Calculated formation energy, maximum zone-centre phonon frequency without LO shift and minimum optical phonon frequency of crystals of two elements

Values of formation energy, maximum zone-centre phonon frequency without LO shift and minimum optical phonon frequency are given for 10 crystals of two elements. All were calculated with MACE-MPA-0 in MACE 0.3.16.

| crystal | structure | formation energy (eV/atom) | max. phonon at Γ, no LO shift (cm⁻¹) | min. optical phonon at Γ (cm⁻¹) |
|---|---|---|---|---|
| AgAs2 | I4/mcm | 0.28 | 201.70 | −115 |
| In4Ag3 | I4/mmm | 0.01 | 129.18 | 15 |
| AuPb4 | Ccce | −0.03 | 95.43 | 17 |
| Al5Hg | P2/m | 0.10 | 237.78 | 41 |
| Ge7Pb | I-42m | 0.10 | 249.75 | 58 |
| AlSb | P4/mmm | 0.21 | 141.46 | 67 |
| NiSn2 | P-3m1 | −0.04 | 192.92 | 74 |
| Pt2W | I4/mmm | −0.21 | 154.35 | 76 |
| Zr3Sn | Pm-3n | −0.39 | 208.36 | 92 |
| Cu3Si | Cu3Au type | −0.05 | 258.83 | 131 |

The table shows a tendency for the minimum optical phonon frequency to be lower in crystals whose formation energy is higher. Against the trend, AlSb, although its formation energy (0.21 eV/atom) is higher than that of In4Ag3 (0.01 eV/atom), has a minimum optical phonon frequency of 67 cm⁻¹, which is higher than the 15 cm⁻¹ of In4Ag3. Of all entries, AgAs2 has the highest formation energy, 0.28 eV/atom, and Zr3Sn the lowest formation energy, −0.39 eV/atom.

The table reports imaginary phonon frequencies as negative values. Any such value shows that the structure is not stable in its present form.